Calculated Young's modulus, birefringence and elastic constant C11 for crystals that contain zirconium

What follows is a table of Young's modulus, birefringence and elastic constant C11 for 12 crystals that contain zirconium, all of it calculated with PBE in VASP 6.6.1.

```
crystal	Young's modulus (GPa)	birefringence, extraordinary less ordinary index	C11 (GPa)
ZrSiO4 (F-43m)	57	0.00	120.83
Mg2ZrO4 (spinel)	163	0.00	194.08
ZrCdO3 (R32)	104	-0.07	208.81
ZrHfPb2O6 (R3m)	147	-0.05	228.58
Ba2ZrPbO6 (Fm-3m)	186	0.00	233.30
ZrSnPb2O6 (P4/mmm)	200	0.02	256.54
MgZrO3 (R-3)	181	-0.18	274.14
Mg2ZrGeO6 (R3)	192	0.03	277.57
BaZrO3 (cubic perovskite)	231	0.00	290.23
Zr2TiSiO8 (I-4m2)	190	0.15	335.61
ZrHfTiSiO8 (I-4m2)	197	0.15	346.97
Li2ZrN2 (P-3m1)	266	-0.62	349.77
```

For ZrHfTiSiO8 and Li2ZrN2, the elastic constants C11 of 346.97 GPa and 349.77 GPa are practically the same, while the birefringences of 0.15 and -0.62 differ clearly. Knowing the elastic constant C11 of a crystal in this table does not help much in guessing its birefringence. On average, the birefringence is 0.10 for the 3 crystals that contain silicon and -0.10 for the rest.